### Band gaps for a set of crystals that contain aluminium

The table lists the band gaps of 10 crystals that contain aluminium, calculated with mBJ in VASP. All structures had been relaxed with PBEsol first. The mean atomic mass is not a calculated result but follows from the formula.

```
crystal,structure,mean atomic mass (u),band gap (eV)
AlBi3O6,Imm2,75.0,2.010
AlBiO3,R-3c,56.8,3.350
GaAl3As4,P3m1,56.3,1.888
Y3Al3In2N8,Cm,43.1,2.121
AlGaInN3,P3m1,42.3,1.756
Al2InN3,Immm,35.1,3.631
ScAlGa2N4,P2/m,33.4,2.772
ScZn2Al3O8,R-3m,27.5,5.520
ScAlN2,R3m,25.0,3.979
Al2O3,Pnma,20.4,5.534
```

- In most pairs of crystals, the one with the higher mean atomic mass has the smaller band gap.
- The trend fails for AlBiO3 against AlGaInN3. With the higher mean atomic mass (56.8 u against 42.3 u), AlBiO3 has the larger band gap (3.350 eV against 1.756 eV).
- At the extremes of band gap stand Al2O3 with 5.534 eV and AlGaInN3 with 1.756 eV.

Such calculations cannot tell whether each of these crystals can be made. Some exist only on paper.